We calculate the mean nearest-neighbour distance and density of 6 crystals that contain silicon with r2SCAN in VASP, and the following table reports the results.

```
crystal,structure,mean nearest-neighbour distance (Å),density (g/cm³)
Ca2SiSnP4,I-4,2.430,3.020
LaPtSi,I4_1md,2.693,9.021
Si3Bi,Im-3m,2.751,5.848
ZrSiGeSnO8,Pmmm,1.909,5.680
Nb4SiCN2,I4/mmm,2.261,7.360
SiGe,P1,2.390,4.315
```

For the mean nearest-neighbour distance, Si3Bi marks the upper end of the table at 2.751 Å, and ZrSiGeSnO8 marks the lower end at 1.909 Å. We find no clear connection between the density and the mean nearest-neighbour distance of these crystals.